### Table of ionisation energy, mean nearest-neighbour distance, minimum direct gap and surface energy for films with (100) faces

This table gathers calculated ionisation energy, mean nearest-neighbour distance, minimum direct gap and surface energy for 8 films with (100) faces. The calculations were done in the unnamed plane-wave code with PBEsol.

\begin{tabular}{lrrrrrr}
\hline
crystal & crystal structure & film & ionisation energy (eV) & mean nearest-neighbour distance (Å) & minimum direct gap (eV) & surface energy (J/m²) \\
\hline
SrCl2(100) & Pnnm & 9.9 Å & 7.480 & 2.82 & 5.1 & 0.26 \\
Mg2CdSeS2(100) & Cmc2\_1 & 18.5 Å & 6.196 & 2.45 & 2.4 & 0.56 \\
Ag2S3(100) & Fdd2 & 9.0 Å & 5.456 & 2.23 & 0.8 & 0.38 \\
Al3Ga2Sb5(100) & C2 & 14.6 Å & 4.572 & 2.67 & 0.4 & 0.83 \\
AlIn2Sb2As(100) & Imm2 & 4.4 Å & 5.007 & 2.56 & 1.3 & 0.43 \\
GaAlN2(100) & P-4m2 & 4.7 Å & 5.392 & 1.85 & 1.6 & 2.26 \\
Lu4S5O(100) & C2 & 14.7 Å & 5.602 & 2.39 & 2.4 & 0.69 \\
MgZn2Hg2Te5(100) & I-4m2 & 4.5 Å & 5.122 & 2.64 & 1.5 & 0.22 \\
\hline
\end{tabular}

The minimum direct gap and the ionisation energy mostly rise together here. Not every pair fits. MgZn2Hg2Te5(100) has a minimum direct gap of 1.5 eV and Ag2S3(100) one of 0.8 eV, so the minimum direct gap of MgZn2Hg2Te5(100) is larger, but the ionisation energy of MgZn2Hg2Te5(100) is lower: 5.122 eV, compared with 5.456 eV for Ag2S3(100). The minimum direct gap spans from 0.4 eV for Al3Ga2Sb5(100) to 5.1 eV for SrCl2(100).